Exercise: formation energy, minimum optical phonon frequency and elastic constant C44 of crystals of three elements

The table lists 6 crystals of three elements together with their formation energy, minimum optical phonon frequency and elastic constant C44. All values were calculated with PBEsol in VASP.

| crystal | structure | formation energy (eV/atom) | min. optical phonon at Γ (cm⁻¹) | C44 (GPa) |
|---|---|---|---|---|
| GeSn5N8 | F-43m | 0.054 | 93 | 134.82 |
| Co2IrMo | P4/mmm | -0.124 | 118 | 214.63 |
| Al4Sb3As | P-43m | -0.168 | 64 | 39.31 |
| Ga4InAs5 | I-4m2 | -0.278 | 46 | 48.78 |
| LiMgBi | P4/nmm | -0.404 | 47 | 24.41 |
| CaHgO2 | R-3m | -1.813 | 115 | 3.91 |

A tendency appears when we sort by the formation energy. As the formation energy becomes higher, the elastic constant C44 mostly becomes higher. GeSn5N8 and Co2IrMo run against this tendency. Although GeSn5N8 has the higher formation energy (0.054 eV/atom, compared with -0.124 eV/atom for Co2IrMo), its elastic constant C44 of 134.82 GPa is lower than the 214.63 GPa of Co2IrMo. For Co2IrMo the elastic constant C44 is 214.63 GPa, the highest value in the table. For CaHgO2 it is 3.91 GPa, the lowest value.